The following table gives 8 crystals that contain indium together with their mean nearest-neighbour distance and effective electron mass, as obtained from PBE calculations run in VASP.

| crystal | mean nearest-neighbour distance (Å) | electron mass (mₑ) |
|---|---|---|
| AlIn3P4 (P3m1) | 2.50 | 0.09 |
| In2CdTe2Se2 (Aem2) | 2.71 | 0.10 |
| ZnIn4CdO8 (F-43m) | 2.16 | 0.16 |
| ScGa6InN8 (P-42m) | 2.00 | 0.18 |
| In3I2Br (P-6m2) | 3.44 | 0.21 |
| YScAlIn2N5 (Imm2) | 2.23 | 0.21 |
| LiInO2 (Cmmm) | 2.01 | 0.29 |
| YSc2In2N5 (Cm) | 2.28 | 0.46 |

The mean nearest-neighbour distance is largest for In3I2Br (3.44 Å) and smallest for ScGa6InN8 (2.00 Å). There is no obvious tendency connecting effective electron mass and mean nearest-neighbour distance in this table, so one cannot be used to guess the other.